## Tellurium vacancies in crystals that contain sulfur compared by outward shift of the neighbours, gap between filled and empty levels, maximum shift of a host atom and defect formation energy

The 13 tellurium vacancies in crystals that contain sulfur in this table are compared by outward shift of the neighbours, gap between filled and empty levels, maximum shift of a host atom and defect formation energy. The calculations used PBE and were run in VASP.

| crystal | crystal structure | defect | mean outward shift of neighbours (Å) | gap between filled and empty levels (eV) | max. shift of a host atom (Å) | defect formation energy (eV) |
|---|---|---|---|---|---|---|
| ReTeS | F-43m | Te vacancy, cell of 23 atoms | 0.05 | 0.000 | 0.089 | 2.22 |
| Pb2TeS | R-3m | Te vacancy, cell of 27 atoms | -0.09 | 0.306 | 0.140 | 2.03 |
| Bi2Sb2Te4SeS | – | Te vacancy (site 2 of 4), sheet, cell of 19 atoms | -0.12 | 0.000 | 0.319 | 1.69 |
| Bi2Sb2Te3S3 | – | Te vacancy (site 2 of 3), sheet, cell of 19 atoms | -0.09 | 0.000 | 0.420 | 1.63 |
| Zn3TeSeS | P3m1 | Te vacancy, cell of 23 atoms | -0.27 | 0.864 | 0.566 | 2.57 |
| Mg3TeSeS | P3m1 | Te vacancy, cell of 53 atoms | -0.30 | 1.392 | 0.578 | 2.65 |
| Zn4TeSe2S | P3m1 | Te vacancy, cell of 31 atoms | -0.26 | 0.806 | 0.602 | 2.45 |
| Cd3TeSeS | P3m1 | Te vacancy (site 2 of 2), cell of 35 atoms | -0.36 | 0.189 | 0.682 | 1.97 |
| Hg3Te2S | P3m1 | Te vacancy (site 1 of 2), cell of 23 atoms | 0.58 | 0.000 | 0.723 | 1.72 |
| Sb4Te3S3 | – | Te vacancy (6-fold site), sheet, cell of 19 atoms | -0.12 | 1.040 | 0.813 | 1.13 |
| Cd8Te6SeS | Pmm2 | Te vacancy (site 3 of 3), cell of 31 atoms | -0.13 | 0.951 | 0.885 | 2.29 |
| Zn4Te2SeS | P3m1 | Te vacancy (site 2 of 2), cell of 31 atoms | -0.09 | 0.707 | 1.155 | 2.64 |
| Ge4SnTe4S | R3m | Te vacancy (site 1 of 4), cell of 29 atoms | 0.13 | 0.000 | 1.643 | 1.82 |

The 7 crystals that contain selenium have a mean gap between filled and empty levels of 0.701 eV. For the others the mean is 0.224 eV. As a rule, a larger outward shift of the neighbours goes with a smaller gap between filled and empty levels, though not in every case. The Te vacancy in Sb4Te3S3 and the Te vacancy in Cd3TeSeS run against this tendency. Although the outward shift of the neighbours of the Te vacancy in Sb4Te3S3 is larger, -0.12 Å as against -0.36 Å, its gap between filled and empty levels (1.040 eV) is larger than that of the Te vacancy in Cd3TeSeS (0.189 eV). Here the defects are neutral. In computing their energies, atoms are taken from or returned to the pure elements.